### Crystals of space group Fd-3m: maximum atomic spin moments

For 13 crystals of space group Fd-3m I computed the maximum atomic spin moments with r2SCAN in VASP, and the results are collected in the table below. The crystal structures were relaxed beforehand with PBEsol. The mean atomic mass in the table is not a calculated result but follows directly from the formula.

| crystal | mean atomic mass (u) | max. spin moment of an atom (μB) |
|---|---|---|
| FeNi | 57.3 | 2.85 |
| Y2Mn2O7 | 36.3 | 2.89 |
| CoRh | 80.9 | 2.06 |
| CoNi | 58.8 | 1.87 |
| MnS2 | 39.7 | 3.05 |
| RbRe2O6 | 61.5 | 1.19 |
| Y2Mn2S7 | 46.6 | 3.14 |
| FeRu | 78.5 | 2.75 |
| Cd2Re2O7 | 64.5 | 1.65 |
| Co3O4 | 34.4 | 2.54 |
| Y2Mn2Se7 | 76.4 | 3.45 |
| NbCrN2 | 43.2 | 2.62 |
| Mn2Cd2O7 | 40.6 | 2.59 |

There is no obvious connection between the mean atomic mass and the maximum atomic spin moment across these crystals. Looking at the maximum atomic spin moment, the extremes are Y2Mn2Se7 at 3.45 μB and RbRe2O6 at 1.19 μB.